**Films with (11-20) faces, calculated electron affinity, ionisation energy and minimum direct gap**

The table holds electron affinity, ionisation energy and minimum direct gap for 14 films with (11-20) faces. The values come from HSE06+D3(BJ) calculations run in VASP. All calculations use structures relaxed earlier with PBE.

| crystal | crystal structure | film | electron affinity (eV) | ionisation energy (eV) | minimum direct gap (eV) |
|---|---|---|---|---|---|
| Sr2AgAuBi2(11-20) | P-6m2 | 9.8 Å | 3.40 | 4.053 | 0.7 |
| Al3SbAsP(11-20) | P3m1 | 6.2 Å | 4.85 | 5.560 | 0.7 |
| Al4AsP3(11-20) | R3m | 5.9 Å | 4.93 | 5.974 | 1.0 |
| InN(11-20) | wurtzite | 7.1 Å | 4.70 | 5.982 | 1.3 |
| GaInAs2(11-20) | P3m1 | 8.4 Å | 3.75 | 5.496 | 1.7 |
| Ga2SiTe(11-20) | P3m1 | 4.1 Å | 3.56 | 5.567 | 2.2 |
| AlInS3(11-20) | R3c | 12.7 Å | 4.58 | 7.032 | 2.5 |
| GaAgSbCl(11-20) | R3m | 4.4 Å | 3.15 | 5.967 | 2.9 |
| Al2GaAsP2(11-20) | P3m1 | 3.9 Å | 3.43 | 6.218 | 2.9 |
| RbKH2(11-20) | R-3m | 6.2 Å | 0.87 | 3.935 | 3.1 |
| CuCl(11-20) | wurtzite | 7.6 Å | 3.18 | 6.299 | 3.1 |
| Cd2SeS(11-20) | P3m1 | 4.3 Å | 3.46 | 6.633 | 3.2 |
| MgZnO2(11-20) | P3m1 | 4.9 Å | 3.03 | 6.784 | 3.8 |
| LiCl(11-20) | wurtzite | 11.8 Å | 1.43 | 8.597 | 7.2 |

As a rule, a larger electron affinity goes with a smaller minimum direct gap, though not in every case. AlInS3(11-20) and Sr2AgAuBi2(11-20) do not fit. The electron affinity is larger for AlInS3(11-20) (4.58 eV against 3.40 eV), while the minimum direct gap of AlInS3(11-20) is larger (2.5 eV against 0.7 eV). Cd2SeS(11-20) and GaAgSbCl(11-20) also break the trend. Cd2SeS(11-20) has the larger electron affinity, 3.46 eV against 3.15 eV, yet its minimum direct gap is larger than that of GaAgSbCl(11-20), 3.2 eV against 2.9 eV. The mean minimum direct gap is 4.4 eV among the 3 crystals that contain chlorine and 2.1 eV among the rest.